Films with (010) faces compared by ionisation energy and minimum direct gap

Calculations with PBE in GPAW give the ionisation energy and minimum direct gap of the 11 films with (010) faces collected in the table. Before these calculations, the structures were relaxed with PBEsol.

| crystal | crystal structure | film | ionisation energy (eV) | minimum direct gap (eV) |
|---|---|---|---|---|
| SrF2(010) | Pnma | 3.8 Å | 8.386 | 6.86 |
| HfO2(010) | Pca2_1 | 10.0 Å | 7.069 | 3.69 |
| ZrHfO4(010) | Pmmn | 8.9 Å | 5.062 | 3.12 |
| PbCl2(010) | Pnma | 6.7 Å | 7.213 | 2.76 |
| GaHO2(010) | Pnma | 7.4 Å | 6.644 | 2.60 |
| AlBN2(010) | Pmc2_1 | 10.0 Å | 5.234 | 2.20 |
| Al2AsP(010) | Pmc2_1 | 13.6 Å | 5.335 | 1.56 |
| Si5Sn(010) | Imm2 | 5.9 Å, H-capped | 4.361 | 1.12 |
| Hg2SeS(010) | Cm | 8.5 Å | 5.505 | 0.97 |
| AlIn5As6(010) | Cm | 6.4 Å | 4.987 | 0.76 |
| Sb2Te2Se(010) | C2/m | 8.4 Å | 4.505 | 0.58 |

By and large, ionisation energy and minimum direct gap rise together in this table, with a higher ionisation energy usually meaning a larger minimum direct gap. An exception is Hg2SeS(010): its ionisation energy is higher than that of ZrHfO4(010) (5.505 eV against 5.062 eV), yet its minimum direct gap is smaller (0.97 eV against 3.12 eV). A similar departure is seen with AlIn5As6(010) and Si5Sn(010). The ionisation energy of AlIn5As6(010) is higher than that of Si5Sn(010), 4.987 eV against 4.361 eV, but its minimum direct gap, 0.76 eV, is smaller than that of Si5Sn(010), which is 1.12 eV. No crystal in the table exceeds SrF2(010) in ionisation energy, which reaches 8.386 eV there, and none falls below Si5Sn(010), at 4.361 eV.